## Crystals that contain gallium: mean nearest-neighbour distance, density of states near the Fermi level and maximum zone-centre phonon frequency without LO shift

The 6 crystals that contain gallium in this table are compared by mean nearest-neighbour distance, density of states near the Fermi level and maximum zone-centre phonon frequency without LO shift. The calculations used PBEsol and were run in GPAW 26.7.0.

| crystal | mean nearest-neighbour distance (Å) | DOS within 0.2 eV of the Fermi level (states/eV per atom) | max. phonon at Γ, no LO shift (cm⁻¹) |
|---|---|---|---|
| Ga2InTl3C3 (P-62m) | 2.3958 | 0.25 | 715.8 |
| GaCuS2 (P3m1) | 2.2818 | 0.12 | 393.3 |
| AlGaIr2 (P4/mmm) | 2.6025 | 0.40 | 373.0 |
| VGa2 (P6_422) | 2.5701 | 0.88 | 294.8 |
| GaIn3 (Cmmm) | 3.1264 | 0.39 | 139.7 |
| GaAs (rock salt) | 2.6584 | 0.55 | 133.0 |

Of the crystals listed, GaIn3 has the largest mean nearest-neighbour distance, 3.1264 Å, and GaCuS2 has the smallest, 2.2818 Å. There is a general tendency for the maximum zone-centre phonon frequency without LO shift to be lower where the mean nearest-neighbour distance is larger. Compare Ga2InTl3C3 (mean nearest-neighbour distance 2.3958 Å, maximum zone-centre phonon frequency without LO shift 715.8 cm⁻¹) with GaCuS2 (mean nearest-neighbour distance 2.2818 Å, maximum zone-centre phonon frequency without LO shift 393.3 cm⁻¹). The mean nearest-neighbour distance is larger for Ga2InTl3C3, but the maximum zone-centre phonon frequency without LO shift is higher, contrary to the tendency.